# Substitution energy and maximum gap near the Fermi level of lead-doped crystals that contain oxygen

Using PBE in VASP 6.6.1, we calculated the substitution energy and maximum gap near the Fermi level of 9 lead-doped crystals that contain oxygen, and the results are listed below.

| crystal | crystal structure | defect | substitution energy (eV) | max. gap near the Fermi level (eV) |
|---|---|---|---|---|
| AlGa3O6 | Cm | Pb-doped, cell of 30 atoms | 4.08 | 1.13 |
| ScAlMgO4 | R3m | Pb-doped, cell of 28 atoms | 7.35 | 2.16 |
| TaInSi2O8 | I-4m2 | Pb-doped, cell of 48 atoms | 2.94 | 1.66 |
| Al3GaO6 | R3 | Pb-doped, cell of 40 atoms | 8.02 | 1.96 |
| Ti4Bi2O11 | C2/m | Pb-doped, cell of 34 atoms | 1.30 | 1.91 |
| Mg2ScGa3O8 | Cm | Pb-doped, cell of 28 atoms | 4.38 | 1.15 |
| AlBi3O6 | R3 | Pb-doped, cell of 30 atoms | 0.74 | 2.39 |
| BaWO4 | I4_1/a | Pb-doped, cell of 24 atoms | 4.46 | 4.21 |
| InGaZnO4 | R3m | Pb-doped, cell of 28 atoms | 3.63 | 0.53 |

For these crystals, substitution energy and maximum gap near the Fermi level do not follow each other in any clear way. Every defect is neutral. The energies count atoms as exchanged with the pure elements.